Results for crystals of space group I-4 that contain sulfur: band gaps

This table gives the band gaps of 6 crystals of space group I-4 that contain sulfur. The values are results of calculations with rSCAN in GPAW 26.7.0. Each structure had first been relaxed with a different method, r2SCAN. The mean atomic mass depends only on the formula. It is therefore not an outcome of the calculations.

| crystal | mean atomic mass (u) | band gap (eV) |
|---|---|---|
| BeSO4 | 17.5 | 7.865 |
| ZnCuAgSiS4 | 49.1 | 1.515 |
| TiZnCuAgS4 | 51.6 | 0.825 |
| ZnCuAgGeS4 | 54.7 | 0.703 |
| Cu2ZnSnS4 | 54.9 | 0.481 |
| ZnCuAgSnS4 | 60.5 | 0.323 |

Sorted by band gap, the crystals stand in exactly the reverse order from that by mean atomic mass. There is no exception. Going down the group in the series ZnCuAgSiS4 1.515 eV, ZnCuAgGeS4 0.703 eV, ZnCuAgSnS4 0.323 eV, the band gap falls steadily. At the top of the range lies BeSO4, with a band gap of 7.865 eV. At the bottom lies ZnCuAgSnS4, with 0.323 eV.